## Product of resistivity and mean free path, c-axis Drude plasma energy and density of states near the Fermi level of crystals of space group P6/mmm

The table holds product of resistivity and mean free path, c-axis Drude plasma energy and density of states near the Fermi level for 6 crystals of space group P6/mmm. The values come from r2SCAN calculations run in the unnamed plane-wave code. The crystal structures were relaxed beforehand with PBEsol. No calculation lies behind the mean atomic mass. The formula fixes it.

| crystal | resistivity × mean free path (×10⁻¹⁶ Ω m²) | c-axis Drude plasma energy (eV) | DOS within 0.2 eV of the Fermi level (states/eV per atom) | mean atomic mass (u) |
|---|---|---|---|---|
| YPt5 | 9.8 | 6.6 | 0.630 | 177.4 |
| VGa2 | 13.2 | 4.4 | 0.684 | 63.5 |
| VAl2 | 11.4 | 3.7 | 0.905 | 35.0 |
| YGa2 | 15.3 | 4.3 | 0.361 | 76.1 |
| VB2 | 7.2 | 6.9 | 0.372 | 24.2 |
| YCu5 | 9.7 | 7.8 | 0.518 | 67.8 |

On the whole, as product of resistivity and mean free path rises, c-axis Drude plasma energy falls, with some departures. An exception: VGa2, with product of resistivity and mean free path 13.2 ×10⁻¹⁶ Ω m², has a c-axis Drude plasma energy of 4.4 eV, while VAl2, with product of resistivity and mean free path 11.4 ×10⁻¹⁶ Ω m², has 3.7 eV. So VGa2 has the larger product of resistivity and mean free path, but its c-axis Drude plasma energy is higher.